Films that contain barium compared by band gap and surface energy

The table below lists the calculated band gap and surface energy of 14 films that contain barium. All values were obtained with HSE06 in the unnamed code.

```
crystal,crystal structure,film,band gap (eV),surface energy (J/m²)
BaAgP(11-20),P6_3/mmc,6.6 Å,0.6,0.82
Ba3ZnN2O(110),P4/mmm,5.7 Å,1.3,0.29
Ba2ZnAsN(010),P2_1/m,4.1 Å,1.3,0.49
Ba4P2O(110),Cmce,13.0 Å,1.4,0.55
Ba2MgAs2(100),Cmc2_1,4.5 Å,1.5,0.56
BaAgSeF(100),P4/nmm,8.6 Å,2.0,0.55
BaTiS4(001),C2/c,13.9 Å,2.3,0.25
Ba2SrS3(001),Immm,13.2 Å,3.0,0.66
Ba2Cu2O3(100),C2/m,12.9 Å,3.2,0.51
Ba2ZrO4(100),I4/mmm,6.3 Å,3.3,0.96
BaY2NiO5(100),Immm,3.7 Å,3.5,1.03
Ba3Lu2O6(101),I4/mmm,4.2 Å,3.6,0.64
Ba2Sn3O8(110),C2/m,5.7 Å,3.6,0.81
BaNiF6(11-20),R-3m,3.7 Å,4.2,0.25
```

A close match in surface energy does not guarantee a close match in band gap. BaAgP(11-20) and Ba2Sn3O8(110) lie at 0.82 J/m² and 0.81 J/m² in the one, yet at 0.6 eV and 3.6 eV in the other. No consistent connection between surface energy and band gap can be read from these values.